# Films with (100) faces: electron affinity, surface energy and band gap

Listed are 16 films with (100) faces with their electron affinity, surface energy and band gap, all computed at the PBEsol level in ABINIT 10.8.3.

```
crystal          crystal structure    film  electron affinity (eV)  surface energy (J/m²)  band gap (eV)
Sc2GeTe3Se(100)               Imm2   8.6 Å                    4.25                   0.31           0.37
Sc2O3(100)                    C2/m  17.2 Å                    2.48                   1.21           3.49
Al2GaAs3(100)                I-4m2   6.0 Å                    5.05                   0.82           0.21
ScGaO3(100)                   C2/m   6.3 Å                    2.99                   0.58           3.68
LiAgSe(100)                   P2_1   8.2 Å                    3.47                   0.45           1.62
AlGa2P3(100)                  Imm2   3.9 Å                    3.84                   0.74           1.89
CsSrBr3(100)                  Pnma   8.4 Å                    2.36                   0.21           4.20
Ga2O3(100)                    C2/m  11.9 Å                    4.86                   0.60           2.23
Si5C(100)                     Imm2   3.5 Å                    4.38                   1.11           0.84
SiGeO4(100)                   P2_1   4.4 Å                    4.14                   0.47           4.24
Sc2GeS4(100)                 I-4m2   5.2 Å                    4.06                   0.31           0.97
Ga5SbP4(100)                 I-4m2   7.9 Å                    4.18                   0.74           0.47
Li3ICl2(100)                I4/mmm   7.8 Å                    1.95                   0.17           3.24
GaInP2(100)                 Pmn2_1   4.0 Å                    3.75                   0.61           1.77
TeSe(100)                       C2  22.3 Å                    4.86                   0.53           0.25
AlGaO3(100)                   C2/m  11.8 Å                    3.95                   0.56           3.23
```

Crystals with a larger band gap mostly have a smaller electron affinity. SiGeO4(100) and LiAgSe(100) run against the tendency. SiGeO4(100) has the larger band gap, 4.24 eV against 1.62 eV, yet the larger electron affinity, 4.14 eV against 3.47 eV. Al2GaAs3(100) has the largest electron affinity in the table (5.05 eV), Li3ICl2(100) the smallest electron affinity (1.95 eV).